**Exercise: mean nearest-neighbour distance and band gap across crystals that contain phosphorus**

In this exercise we work with 10 crystals that contain phosphorus, whose mean nearest-neighbour distance and band gap were computed at the LAK level in VASP. Keep in mind that the mean atomic mass follows from the formula alone.

```
crystal            mean atomic mass (u)  mean nearest-neighbour distance (Å)  band gap (eV)
AuPTeI (Pmc2_1)                   120.6                                2.739          0.000
ScP (rock salt)                    38.0                                2.681          0.000
AlGa3Bi2P2 (Amm2)                  89.5                                2.532          0.000
AlGa5P6 (P3m1)                     46.8                                2.385          2.303
Na2AsPH8O10 (Pm)                   14.5                                1.272          4.942
Al2PN (P4/mmm)                     24.7                                2.301          0.000
Al2GaInP4 (Pm)                     45.3                                2.398          1.976
Ga4SbAs2P (Pm)                     72.7                                2.478          0.335
ZnSiP2 (P-4m2)                     38.9                                2.310          1.268
RuP4 (P2_1/c)                      45.0                                2.220          1.290
```

Of all entries, AuPTeI shows the largest mean nearest-neighbour distance (2.739 Å), while Na2AsPH8O10 shows the smallest (1.272 Å). If the rows are compared pairwise, the one with the larger mean nearest-neighbour distance usually also has the higher mean atomic mass. Against the tendency, ScP combines a larger mean nearest-neighbour distance than AlGa5P6 (2.681 Å against 2.385 Å) with a mean atomic mass that is lower (38.0 u against 46.8 u).